Below are 10 crystals of space group R3m. Their density, volume per atom and formation energy come from calculations with PBE in the unnamed plane-wave code. Unlike the other columns, the mean atomic mass is not calculated. It is taken from the formula.

| crystal | density (g/cm³) | volume per atom (Å³) | formation energy (eV/atom) | mean atomic mass (u) |
|---|---|---|---|---|
| Si6GeSnC6 | 4.1 | 12.5 | 0.160 | 30.9 |
| Al2Ga3Sb2As3 | 4.6 | 26.2 | -0.275 | 73.1 |
| GaAlSb2 | 4.7 | 30.1 | -0.168 | 85.1 |
| Cd8TeSe4S3 | 5.1 | 29.1 | -0.600 | 89.9 |
| GaIn4As5 | 5.3 | 28.4 | -0.245 | 90.4 |
| Zn2Cd2Te3Se | 5.4 | 31.2 | -0.491 | 102.2 |
| Al2In3N5 | 5.6 | 13.8 | -0.351 | 46.8 |
| ZnCdIN | 6.7 | 19.8 | 0.239 | 79.7 |
| Li4CuAgBi2 | 6.8 | 18.8 | -0.328 | 77.1 |
| HfTa2Nb2Si5 | 8.2 | 17.5 | -0.225 | 86.7 |

Zn2Cd2Te3Se has the largest volume per atom in the table, at 31.2 Å³. Si6GeSnC6 has the smallest volume per atom, at 12.5 Å³. In most cases, a higher mean atomic mass goes with a larger volume per atom. There may be exceptions. Compare HfTa2Nb2Si5 with Al2Ga3Sb2As3. The mean atomic mass is higher for HfTa2Nb2Si5 (86.7 u) than for Al2Ga3Sb2As3 (73.1 u). But the volume per atom of HfTa2Nb2Si5 (17.5 Å³) is smaller than that of Al2Ga3Sb2As3 (26.2 Å³). A similar mean atomic mass does not mean a similar volume per atom. GaAlSb2 and HfTa2Nb2Si5 have 85.1 u and 86.7 u for mean atomic mass. For volume per atom they have 30.1 Å³ and 17.5 Å³. We split the table into two groups. The 3 crystals that contain gallium have a mean volume per atom of 28.2 Å³. The others average 20.4 Å³.